For 8 crystals of space group Pm that contain selenium, effective electron mass and lattice parameter b were computed at the r2SCAN level with the unnamed plane-wave code, as listed below. Unlike the other columns, mean atomic mass follows directly from the formula.

| crystal | electron mass (mₑ) | b (Å) | mean atomic mass (u) |
|---|---|---|---|
| Fe2TeSe3 | 1.884 | 3.67 | 79.37 |
| BaZnSeO | 0.441 | 3.82 | 74.42 |
| Ba2ZnCdSe2O2 | 0.347 | 3.84 | 80.30 |
| Ba4ZnCd3Se4O4 | 0.349 | 3.89 | 83.24 |
| BaCdSeO | 0.280 | 3.90 | 86.18 |
| Li2YSbTeSe3 | 0.336 | 4.13 | 73.63 |
| Mg2Hg2TeSe2S | 0.090 | 4.34 | 95.92 |
| MnPb3Te2Se2 | 0.214 | 4.46 | 136.21 |

Where the effective electron mass is larger, the lattice parameter b is usually smaller. Counterexample: Ba4ZnCd3Se4O4, effective electron mass 0.349 mₑ, lattice parameter b 3.89 Å, against Ba2ZnCdSe2O2, effective electron mass 0.347 mₑ, lattice parameter b 3.84 Å. The effective electron mass is larger for Ba4ZnCd3Se4O4, the lattice parameter b larger. Of all entries, Fe2TeSe3 reaches the largest effective electron mass (1.884 mₑ), while Mg2Hg2TeSe2S has the smallest (0.090 mₑ).